**Computed work function and density of states near the Fermi level of films that contain carbon**

We look at 10 films that contain carbon in this table. The work function and density of states near the Fermi level were calculated with r2SCAN, using VASP. Before these calculations, the structures had been relaxed with PBE.

| crystal | crystal structure | film | work function (eV) | DOS within 0.2 eV of the Fermi level (states/eV per atom) |
|---|---|---|---|---|
| Hf2CN(110) | P4/mmm | 6.9 Å | 2.77 | 0.217 |
| VWCN(11-20) | R3m | 9.1 Å | 4.43 | 0.567 |
| Ti2CN(10-10) | P-3m1 | 10.4 Å | 2.93 | 0.503 |
| NbMoCN(11-20) | P3m1 | 7.3 Å | 3.67 | 0.373 |
| TiTaC2(110) | P4/mmm | 6.6 Å | 3.66 | 0.286 |
| Y2C(11-20) | R-3m | 7.2 Å | 2.81 | 0.738 |
| ZrTaC2(110) | P4/mmm | 4.6 Å | 2.99 | 0.276 |
| Ta2NbCN2(010) | Amm2 | 18.5 Å | 4.54 | 0.338 |
| Nb2MoCN2(11-20) | P-6m2 | 5.9 Å | 4.13 | 0.608 |
| TaNbC(11-20) | P3m1 | 7.8 Å | 3.45 | 0.569 |

The highest density of states near the Fermi level belongs to Y2C(11-20) (0.738 states/eV per atom). The lowest density of states near the Fermi level belongs to Hf2CN(110) (0.217 states/eV per atom). There is no clear link between the density of states near the Fermi level and the work function here. Here is a pair with almost the same density of states near the Fermi level: VWCN(11-20) at 0.567 states/eV per atom, TaNbC(11-20) at 0.569 states/eV per atom. The work function tells them apart. It is 4.43 eV for VWCN(11-20) and 3.45 eV for TaNbC(11-20).